Using LAMMPS at the EAM level, we have calculated the maximum zone-centre phonon frequency without LO shift, bulk modulus and elastic constant C44 of 7 crystals of three elements. The results are collected in the table below.

```
crystal,"max. phonon at Γ, no LO shift (cm⁻¹)",bulk modulus (GPa),C44 (GPa)
TiTaW2 (P4mm),260.3,213.44,122.07
AgAu2Pt (P-6m2),140.9,149.51,24.80
Al2Co5Pt (R-3m),336.6,186.12,46.51
Co7Pd6Pt (P4/mmm),257.6,195.57,96.07
Ti2Cu3Ag (P3m1),271.7,105.98,33.77
Al3NiAg (R3m),290.2,97.38,30.85
CoCu2Ag3 (P4mm),240.7,118.62,60.68
```

The highest bulk modulus in the table belongs to TiTaW2 (213.44 GPa), and the lowest to Al3NiAg (97.38 GPa). On the whole, the data show a positive tendency, with a higher bulk modulus mostly found alongside a higher elastic constant C44. One exception is Ti2Cu3Ag relative to AgAu2Pt. The elastic constant C44 is 33.77 GPa for Ti2Cu3Ag and 24.80 GPa for AgAu2Pt, but the bulk modulus of Ti2Cu3Ag, 105.98 GPa, is lower than the 149.51 GPa of AgAu2Pt. Among the 4 crystals that contain silver, the mean bulk modulus is 117.87 GPa. The remaining crystals have a mean of 198.38 GPa.